**Computed mean nearest-neighbour distance, density of states near the Fermi level, Fermi velocity and bulk modulus for a set of elemental crystals**

The 17 elemental crystals below are listed with their mean nearest-neighbour distance, density of states near the Fermi level, Fermi velocity and bulk modulus, computed by PBEsol in Quantum ESPRESSO.

| crystal | mean nearest-neighbour distance (Å) | DOS within 0.2 eV of the Fermi level (states/eV per atom) | mean Fermi velocity (×10⁵ m/s) | bulk modulus (GPa) |
|---|---|---|---|---|
| In (I4/mmm) | 3.276 | 0.44 | 15.181 | 45.2 |
| S (Pm-3m) | 2.539 | 0.45 | 15.039 | 97.8 |
| Ag (fcc) | 2.868 | 0.26 | 14.187 | 118.8 |
| Bi (bcc) | 3.390 | 0.64 | 13.739 | 60.7 |
| Si (Pm-3m) | 2.511 | 0.42 | 13.195 | 107.8 |
| Au (P6_3/mmc) | 2.865 | 0.29 | 12.924 | 176.9 |
| Na (bcc) | 3.614 | 0.46 | 10.707 | 7.9 |
| Ir (fcc) | 2.708 | 0.90 | 7.988 | 387.4 |
| Ir (hcp) | 2.706 | 1.16 | 5.487 | 384.4 |
| Cr (bcc) | 2.437 | 0.68 | 5.373 | 282.7 |
| Cs (bcc) | 5.204 | 1.28 | 5.317 | 2.1 |
| Rh (R-3m) | 2.668 | 1.50 | 4.079 | 295.8 |
| Ti (fcc) | 2.868 | 1.65 | 3.562 | 114.5 |
| Pt (P6_3/mmc) | 2.748 | 1.74 | 3.386 | 290.8 |
| Zr (P6/mmm) | 2.950 | 0.97 | 3.379 | 102.0 |
| Sr (hcp) | 4.192 | 1.37 | 2.452 | 12.0 |
| Pd (R-3m) | 2.738 | 2.30 | 2.305 | 204.4 |

No crystal in the table exceeds Ir (fcc) in bulk modulus (387.4 GPa), and none falls below Cs (2.1 GPa). Crystals with a higher bulk modulus tend to have a smaller mean nearest-neighbour distance. A deviation: Pt has bulk modulus 290.8 GPa and mean nearest-neighbour distance 2.748 Å, while Si has bulk modulus 107.8 GPa and mean nearest-neighbour distance 2.511 Å. Although the bulk modulus of Pt is higher, its mean nearest-neighbour distance is larger.